In this section we look at 9 point defects in crystals that contain nickel, whose defect formation energy and density of states near the Fermi level were calculated with PBE in Quantum ESPRESSO and are given in the table below.

\begin{tabular}{lrrrr}
\hline
crystal & crystal structure & defect & defect formation energy (eV) & DOS within 0.4 eV of the Fermi level (states/eV per atom) \\
\hline
AlNiCuAg & F-43m & Cu vacancy, cell of 31 atoms & 0.5 & 0.435 \\
LaNiBN & P4/nmm & B-on-Ni antisite, cell of 32 atoms & 1.4 & 0.360 \\
CoNiSi4 & P4/mmm & Co vacancy, cell of 23 atoms & 3.0 & 0.241 \\
CoNiCu & P3m1 & Co vacancy, cell of 26 atoms & 1.4 & 1.065 \\
CoNi3Si8 & Cmmm & Si vacancy (next to 2 Co, 2 Ni and 6 Si), cell of 23 atoms & 1.5 & 0.283 \\
Co3NiSi8 & Pm-3m & Co vacancy, cell of 23 atoms & 2.8 & 0.282 \\
KNi2Se2 & I4/mmm & Ni vacancy, cell of 24 atoms & 0.2 & 1.093 \\
Al4Ni & R-3m & Al vacancy (3-fold site), cell of 34 atoms & 1.5 & 0.433 \\
Al3NiCuIr & P4mm & Al-on-Ir antisite, cell of 24 atoms & 2.3 & 0.294 \\
\hline
\end{tabular}

The defect formation energy is highest for the Co vacancy in CoNiSi4, where it reaches 3.0 eV, and lowest for the Ni vacancy in KNi2Se2, where it comes to 0.2 eV. In most cases, a crystal with a higher density of states near the Fermi level has a lower defect formation energy, though this should be read as a tendency rather than a strict rule. Looking closely, the Co vacancy in CoNiCu and the Cu vacancy in AlNiCuAg do not fit the pattern. The density of states near the Fermi level is 1.065 states/eV per atom for the Co vacancy in CoNiCu and 0.435 states/eV per atom for the Cu vacancy in AlNiCuAg, while the defect formation energy is 1.4 eV for the Co vacancy in CoNiCu and 0.5 eV for the Cu vacancy in AlNiCuAg, so the defect formation energy of the Co vacancy in CoNiCu is higher. If we separate out the 3 crystals that contain silicon, their mean defect formation energy comes to 2.4 eV, compared with 1.2 eV for the others. Although the density of states near the Fermi level of the Si vacancy in CoNi3Si8, 0.283 states/eV per atom, is close to that of the Co vacancy in Co3NiSi8, 0.282 states/eV per atom, the defect formation energy of the two is clearly different: 1.5 eV against 2.8 eV.